Using VASP at the rev-vdW-DF2 level, we calculated the net spin moment per atom and volume per atom of 7 crystals of space group P3m1. The values are listed below.

<table>
<tr><th>crystal</th><th>net moment per atom (μB)</th><th>volume per atom (Å³)</th></tr>
<tr><td>VPtTe2Se2</td><td>0.231</td><td>23.330</td></tr>
<tr><td>VWSe2S2</td><td>0.128</td><td>18.688</td></tr>
<tr><td>V4Te7Se</td><td>0.285</td><td>24.462</td></tr>
<tr><td>V2Mo2Te5Se3</td><td>0.138</td><td>23.216</td></tr>
<tr><td>Ti2VSe4S2</td><td>0.108</td><td>20.047</td></tr>
<tr><td>ReMoTeSe3</td><td>0.000</td><td>21.808</td></tr>
<tr><td>VMoTeSe2S</td><td>0.140</td><td>20.736</td></tr>
</table>

The volume per atom ranges from 18.688 Å³ for VWSe2S2 to 24.462 Å³ for V4Te7Se. As the volume per atom becomes larger, the net spin moment per atom mostly becomes larger too, with some exceptions.

Compare ReMoTeSe3 with VWSe2S2: ReMoTeSe3 has the larger volume per atom (21.808 Å³ against 18.688 Å³) but the smaller net spin moment per atom (0.000 μB against 0.128 μB). The 3 crystals that contain sulfur have a mean volume per atom of 19.824 Å³, compared with 23.204 Å³ for the others.